# Calculated maximum zone-centre phonon frequency without LO shift and formation energy of crystals of four elements

Below are 6 crystals of four elements. For each, the maximum zone-centre phonon frequency without LO shift and formation energy were calculated. The calculations used SevenNet-l3i5 in SevenNet 0.13.0.

| crystal | structure | max. phonon at Γ, no LO shift (cm⁻¹) | formation energy (eV/atom) |
|---|---|---|---|
| ZrTiGe2O6 | Pmm2 | 768.75 | −2.21 |
| HfSnPb2O6 | I4/m | 736.08 | −1.99 |
| YSc4InN6 | C2 | 601.92 | −1.51 |
| ZrHf2TiS8 | I-4 | 378.98 | −1.26 |
| Al4CoNi2Pt | I4/mmm | 361.94 | −0.72 |
| CsScTeSe | Pmm2 | 228.37 | −1.26 |

- ZrTiGe2O6 has the highest maximum zone-centre phonon frequency without LO shift in the table, at 768.75 cm⁻¹. CsScTeSe has the lowest, at 228.37 cm⁻¹.
- Crystals with a higher formation energy mostly have a lower maximum zone-centre phonon frequency without LO shift.
- Al4CoNi2Pt is an exception. Its formation energy is higher than that of CsScTeSe, −0.72 eV/atom against −1.26 eV/atom. Yet its maximum zone-centre phonon frequency without LO shift is higher, 361.94 cm⁻¹ against 228.37 cm⁻¹.